# Computed density of states near the Fermi level and work function for films with (100) faces that contain germanium

This table gives the density of states near the Fermi level and work function of 11 films with (100) faces that contain germanium. All values were calculated with PBE using SIESTA. I took the geometries from a prior relaxation with PBEsol.

\begin{tabular}{lrrrr}
\hline
crystal & crystal structure & film & DOS within 0.2 eV of the Fermi level (states/eV per atom) & work function (eV) \\
\hline
Pt4SiGe(100) & C2/m & 10.0 Å & 0.29 & 4.779 \\
TiNbSi2Ge2(100) & C2 & 4.3 Å & 0.48 & 4.231 \\
NiGe(100) & Pnma & 8.0 Å & 0.58 & 4.441 \\
GeC3(100) & Imm2 & 5.7 Å & 0.18 & 4.991 \\
CoGe(100) & C2/m & 17.1 Å & 0.68 & 4.200 \\
CaNi2Ge2(100) & I4/mmm & 8.1 Å & 0.58 & 3.763 \\
RuMoGe2(100) & P2\_1 & 9.8 Å & 0.77 & 4.376 \\
TiSiGe(100) & Fdd2 & 3.7 Å & 0.59 & 3.727 \\
Ni2SiGe(100) & Pmn2\_1 & 6.7 Å & 0.43 & 4.414 \\
LaPd2Ge2(100) & I4/mmm & 6.5 Å & 0.88 & 3.634 \\
LaCu2Ge2(100) & I4/mmm & 8.4 Å & 0.50 & 3.712 \\
\hline
\end{tabular}

As a rule, though with some exceptions, I find a lower density of states near the Fermi level for crystals whose work function is larger. The tendency does not hold for RuMoGe2(100) and LaCu2Ge2(100). The work function of RuMoGe2(100) is larger (4.376 eV, against 3.712 eV for LaCu2Ge2(100)). Its density of states near the Fermi level is higher (0.77 states/eV per atom, against 0.50 states/eV per atom). Another exception concerns NiGe(100) and TiNbSi2Ge2(100). Although the work function of NiGe(100) is larger (4.441 eV compared with 4.231 eV), its density of states near the Fermi level (0.58 states/eV per atom) is higher than that of TiNbSi2Ge2(100) (0.48 states/eV per atom). Although their work functions are almost equal, at 4.376 eV for RuMoGe2(100) and 4.414 eV for Ni2SiGe(100), the density of states near the Fermi level differs clearly: 0.77 states/eV per atom against 0.43 states/eV per atom. GeC3(100) has the largest work function in the table, at 4.991 eV, while the smallest work function, 3.634 eV, belongs to LaPd2Ge2(100).